## Calculated density, Poisson's ratio and elastic constant C44 for crystals that contain silicon

The table lists density, Poisson's ratio and elastic constant C44 for 12 crystals that contain silicon. All values were calculated at the PBEsol level with the unnamed code.

| crystal | density (g/cm³) | Poisson's ratio | C44 (GPa) |
|---|---|---|---|
| ZrSi2N3 (P-3m1) | 5.67 | 0.23 | 173 |
| ZnGa2SiAs4 (I-42m) | 5.03 | 0.25 | 57 |
| TaSiP (P4/nmm) | 8.97 | 0.25 | 80 |
| LiIr2Si (Heusler) | 14.61 | 0.27 | 127 |
| ThRu3Si2 (P6/mmm) | 10.17 | 0.30 | 105 |
| RhSi (P2_13) | 8.53 | 0.33 | 102 |
| PtIrSi (half-Heusler) | 15.53 | 0.33 | 67 |
| Hf2TiSiO8 (I-4m2) | 6.80 | 0.34 | 59 |
| V6SiSn (Pm-3) | 6.88 | 0.35 | 61 |
| MnFe2Si (Heusler) | 7.69 | 0.37 | 185 |
| ZnNi2Si (Heusler) | 7.89 | 0.38 | 95 |
| Pd2SiGe (P4/mmm) | 8.97 | 0.46 | 2 |

Across the listed crystals, elastic constant C44 and density vary without a clear connection. Of all entries, PtIrSi has the highest density, at 15.53 g/cm³, and ZnGa2SiAs4 the lowest, at 5.03 g/cm³.